# Crystals of space group P2_1/c: band gaps

Listed here are 8 crystals of space group P2_1/c with their band gaps, as calculated with optB88-vdW in VASP 6.6.1. The structures used here had been relaxed beforehand with HSE06+D3, not with the method of the calculations themselves. Unlike the other columns, the mean atomic mass comes from the formula and not from any calculation.

```
crystal  mean atomic mass (u)  band gap (eV)
ZnH6C2                     11          4.216
H4CSN2                     10          4.315
MgH6C2                      6          3.673
CdH6C2                     16          3.714
TeH4CN2                    21          3.131
H3C4S                      10          2.619
H3C4O                       8          2.863
H3SeC4                     16          2.427
```

The band gap ranges from 2.427 eV for H3SeC4 to 4.315 eV for H4CSN2. Between mean atomic mass and band gap there is no evident link in these data.